**Band gap and formation energy of crystals that contain tellurium**

Tabulated are calculated band gap and formation energy (PBE, CP2K 2026.2) for 8 crystals that contain tellurium. Mean atomic masses derive from the chemical formulas, not from the calculations.

```
crystal     structure  mean atomic mass (u)  band gap (eV)  formation energy (eV/atom)
TiTeO4           Cmmm                 39.91          0.850                     -1.7595
ZrAg2PbTe4       Cmm2                128.07          0.949                     -0.4871
Pb4Te2SeS        C2/m                149.38          0.627                     -0.4732
SnPbTeS          Pmmn                121.39          0.000                     -0.3996
V3Te4          P6_3/m                 94.75          0.000                     -0.3608
Sn4PbTe4Se       I4mm                127.14          0.213                     -0.3240
AgInTe2        P4/mmm                119.47          0.000                     -0.1515
WSnTe8           P422                132.33          0.000                      0.0905
```

The 3 crystals that contain tin have a mean band gap of 0.071 eV, against 0.485 eV for the rest. Where the formation energy is higher, the band gap is usually smaller. One departure: Sn4PbTe4Se exceeds SnPbTeS in formation energy (-0.3240 eV/atom against -0.3996 eV/atom), while its band gap of 0.213 eV is larger than the 0.000 eV of SnPbTeS. With PBE, calculated band gaps usually come out smaller than measured. Whether every one of these crystals can be made is not shown by these calculations. Some exist only on paper.